Mean nearest-neighbour distance and density of crystals of space group I4/mmm

VASP calculations with r2SCAN+rVV10 gave the mean nearest-neighbour distance and density of the 16 crystals of space group I4/mmm in the table. The mean atomic mass is not a calculated result but follows from the formula.

| crystal | mean nearest-neighbour distance (Å) | density (g/cm³) | mean atomic mass (u) |
|---|---|---|---|
| Au | 2.8559 | 18.660 | 196.97 |
| Pt2Rh | 2.7250 | 18.558 | 164.36 |
| Ta | 2.7790 | 16.382 | 180.95 |
| Cu2Pd | 2.4910 | 10.309 | 77.84 |
| LaRh2Ge2 | 2.6187 | 8.773 | 98.00 |
| Fe | 2.4030 | 8.254 | 55.84 |
| NbAs2 | 2.7580 | 8.089 | 80.92 |
| Sn | 3.2550 | 7.465 | 118.71 |
| ZrFe2Si2 | 2.3622 | 6.371 | 51.82 |
| Li2PtH4 | 1.8035 | 5.460 | 30.43 |
| LaC2 | 1.7388 | 5.327 | 54.31 |
| SiGe2 | 2.6828 | 5.197 | 57.78 |
| Na2PtH4 | 1.8780 | 4.673 | 35.01 |
| Rb2PtH4 | 2.0215 | 4.337 | 52.86 |
| ZrAl3 | 2.8241 | 4.173 | 43.04 |
| K2PtH4 | 1.9791 | 3.722 | 39.62 |

On the whole, the mean atomic mass is higher for crystals whose density is higher. Not every pair fits. Although the density of Li2PtH4 is higher than that of Rb2PtH4 (5.460 g/cm³, 4.337 g/cm³), its mean atomic mass, 30.43 u, is lower than the 52.86 u of Rb2PtH4. Density is mean atomic mass divided by volume per atom. For Rb2PtH4 the heavier atoms are outweighed by a larger volume, 20.24 Å³ compared with 9.25 Å³ for Li2PtH4, so Rb2PtH4 is less dense. In the series Li2PtH4 5.460 g/cm³, Na2PtH4 4.673 g/cm³, K2PtH4 3.722 g/cm³, Rb2PtH4 4.337 g/cm³, where one element moves down its group, the density does not change in one direction only. The 4 crystals that contain hydrogen have a mean density of 4.548 g/cm³, the others one of 9.796 g/cm³. Au has the highest density in the table (18.660 g/cm³), and K2PtH4 has the lowest density (3.722 g/cm³).